Sheets that contain tellurium: layer spacing, mean nearest-neighbour distance and interlayer binding energy

The table below lists the layer spacing, mean nearest-neighbour distance and interlayer binding energy of 11 sheets that contain tellurium. I calculate all values with PBE+D3(BJ) in GPAW.

| crystal | form | layer spacing (Å) | mean nearest-neighbour distance (Å) | binding energy of the two layers (J/m²) |
|---|---|---|---|---|
| MoTeS | turned 180°, S over Mo | 6.4344 | 2.516 | 0.583 |
| HfTeS | parallel, S over Hf | 6.4675 | 2.665 | 0.428 |
| ZrTeSe | parallel, Te over a hollow | 6.5824 | 2.761 | 0.457 |
| WTeSe | parallel, Te over W | 6.6789 | 2.603 | 0.568 |
| HfTeSe | parallel, Te over Se | 7.0406 | 2.738 | 0.287 |
| TiTe2 | parallel, Te over Te | 7.2872 | 2.752 | 0.352 |
| GaInTeSe | parallel, Se over Ga | 8.3075 | 2.643 | 0.305 |
| InTe | turned 180°, Te over In | 8.7884 | 2.815 | 0.297 |
| ScBiTeSe2 | turned 180°, Te over a deeper Se | 9.8107 | 2.825 | 0.376 |
| ScSbTeSe2 | turned 180°, Te over Se | 10.3877 | 2.799 | 0.268 |
| Tl2GePbTe2 | turned 180°, Te over Te | 13.0907 | 2.813 | 0.209 |

- MoTeS has the highest interlayer binding energy in the table, 0.583 J/m², and Tl2GePbTe2 the lowest, 0.209 J/m².
- The layer spacing and the interlayer binding energy mostly run against each other. A larger layer spacing usually comes with a lower interlayer binding energy.
- Against this tendency, ScBiTeSe2 has a larger layer spacing than HfTeSe (9.8107 Å against 7.0406 Å) and yet a higher interlayer binding energy (0.376 J/m² against 0.287 J/m²).
- Compare MoTeS and HfTeS. Their layer spacing is nearly equal, 6.4344 Å against 6.4675 Å, yet the interlayer binding energy is 0.583 J/m² for the one and 0.428 J/m² for the other.